### Calculated formation energy, effective hole mass and band gap for crystals of four elements

For 12 crystals of four elements, I give the formation energy, effective hole mass and band gap below. These are calculated values, obtained with PBE as implemented in CP2K.

| crystal | structure | formation energy (eV/atom) | hole mass (mₑ) | band gap (eV) |
|---|---|---|---|---|
| K4AgAuBi2 | C2/m | -0.374 | 1.126 | 0.861 |
| YAlIn2N4 | Pm | -0.602 | 1.586 | 0.632 |
| Ba2SrSn3O9 | P-3m1 | -2.038 | 1.014 | 0.308 |
| CaHClO | P6_3mc | -2.153 | 1.408 | 5.198 |
| Lu2YBi3O9 | P31m | -2.158 | 0.521 | 1.926 |
| BaTi3Pb2O9 | Cmmm | -2.558 | 0.632 | 1.594 |
| LuAl2BiO6 | R3 | -2.559 | 1.631 | 2.795 |
| BaTi2SnO6 | Pmm2 | -2.680 | 1.389 | 1.783 |
| Y2ZrHgO6 | P2_1/c | -2.774 | 1.587 | 2.357 |
| Y2ZrCdO6 | P2_1/c | -2.913 | 1.301 | 2.028 |
| YScAl2O6 | R32 | -3.231 | 0.946 | 3.988 |
| LaLuSc2O6 | R32 | -3.425 | 0.822 | 3.776 |

Across this table, knowing the effective hole mass says little about the band gap. Band gaps calculated with PBE are usually smaller than measured ones.